**Density and mean nearest-neighbour distance of crystals of three elements: calculated values**

For 16 crystals of three elements, the density and mean nearest-neighbour distance given here were obtained from calculations with MACE-MPA-0, performed in MACE 0.3.16.

| crystal | density (g/cm³) | mean nearest-neighbour distance (Å) |
|---|---|---|
| MnNi5Pt2 (Cmmm) | 12.211 | 2.59 |
| Ni6BAs2 (P-62m) | 8.518 | 2.23 |
| MnZn4Ni3 (P4/mmm) | 8.217 | 2.54 |
| Al2CoRu (P4/mmm) | 7.015 | 2.53 |
| Ag2PSe (R-3m) | 7.002 | 2.65 |
| Zn3PbSe4 (Pm-3m) | 6.716 | 2.81 |
| HfTiSe4 (P-4m2) | 6.578 | 2.60 |
| CdHgS2 (R3m) | 5.856 | 2.58 |
| Sr2MnO4 (I4/mmm) | 5.140 | 2.11 |
| TiPbS3 (Amm2) | 5.021 | 2.38 |
| CaInAs (P6_3/mmc) | 4.917 | 3.09 |
| Si3Ge3Sn4 (Imm2) | 4.822 | 2.54 |
| BaAlSi (P-6m2) | 3.898 | 2.85 |
| Si5Ge2Sn (Pm) | 3.694 | 2.41 |
| LaCuS2 (R-3m) | 3.650 | 2.33 |
| Li2CO3 (C2/m) | 2.148 | 1.56 |

- In the present set, the density offers no clear indication of the mean nearest-neighbour distance.
- The values of the density span the interval between 2.148 g/cm³, found for Li2CO3, and 12.211 g/cm³, found for MnNi5Pt2.
- The 3 crystals that contain nickel have a mean density of 9.649 g/cm³, while the remaining crystals have a mean of 5.112 g/cm³.